Crystals of space group Pnma: density and mean nearest-neighbour distance

This report covers 9 crystals of space group Pnma. Their density and mean nearest-neighbour distance were obtained from PET-OMat-S calculations carried out with UPET 0.3.1. The mean atomic mass is included for reference and is simply worked out from the formula of each crystal.

| crystal | mean atomic mass (u) | density (g/cm³) | mean nearest-neighbour distance (Å) |
|---|---|---|---|
| BaI2 | 130.4 | 4.88 | 3.555 |
| BaBr2 | 99.0 | 4.58 | 3.313 |
| BaCl2 | 69.4 | 3.74 | 3.149 |
| ZrAs2 | 80.4 | 6.91 | 2.744 |
| LaF3 | 49.0 | 5.56 | 2.459 |
| BaCeO3 | 65.1 | 6.16 | 2.358 |
| MgSnO3 | 38.2 | 5.56 | 2.059 |
| ZrCrO3 | 38.2 | 5.10 | 2.043 |
| GaPO4 | 27.4 | 4.13 | 1.603 |

The largest mean nearest-neighbour distance belongs to BaI2 (3.555 Å), the smallest mean nearest-neighbour distance to GaPO4 (1.603 Å). A higher mean atomic mass is usually found in the crystals with a larger mean nearest-neighbour distance, although not in every case.

The tendency does not hold for BaCl2 and ZrAs2. The mean nearest-neighbour distance of BaCl2 is larger, 3.149 Å compared with 2.744 Å, but its mean atomic mass, 69.4 u, is lower than that of ZrAs2, 80.4 u. In BaCl2 3.149 Å, BaBr2 3.313 Å, BaI2 3.555 Å a single element steps down its group while the rest stays the same. The mean nearest-neighbour distance rises steadily along this series.